## Crystals that contain tantalum: computed maximum atomic spin moments

Below are 6 crystals that contain tantalum with their maximum atomic spin moments. The values were calculated with WC, using FLEUR MaX-R8.1. The geometries come from a prior relaxation with PBEsol. The mean atomic mass in the table is not a calculated result. It follows from the formula.

```json
[
  {"crystal": "TaCo (WC type)", "mean atomic mass (u)": 119.9, "max. spin moment of an atom (μB)": 0.7},
  {"crystal": "TaFe (CsCl type)", "mean atomic mass (u)": 118.4, "max. spin moment of an atom (μB)": 1.1},
  {"crystal": "Ta2CoRu (P4/mmm)", "mean atomic mass (u)": 130.5, "max. spin moment of an atom (μB)": 1.2},
  {"crystal": "TaVO4 (Cmmm)", "mean atomic mass (u)": 49.3, "max. spin moment of an atom (μB)": 1.5},
  {"crystal": "Ti4Ta2CrAlC4 (P-6m2)", "mean atomic mass (u)": 56.7, "max. spin moment of an atom (μB)": 2.6},
  {"crystal": "TiTa2 (cubic Laves)", "mean atomic mass (u)": 136.6, "max. spin moment of an atom (μB)": 0.4}
]
```

Ti4Ta2CrAlC4 has the largest maximum atomic spin moment in the table (2.6 μB). The smallest maximum atomic spin moment belongs to TiTa2 (0.4 μB). The maximum atomic spin moment and the mean atomic mass mostly run opposite: where the maximum atomic spin moment is larger, the mean atomic mass tends to be lower. Compare Ta2CoRu with TaCo: maximum atomic spin moment 1.2 μB against 0.7 μB, mean atomic mass 130.5 u against 119.9 u. The maximum atomic spin moment of Ta2CoRu is larger, and still its mean atomic mass is higher.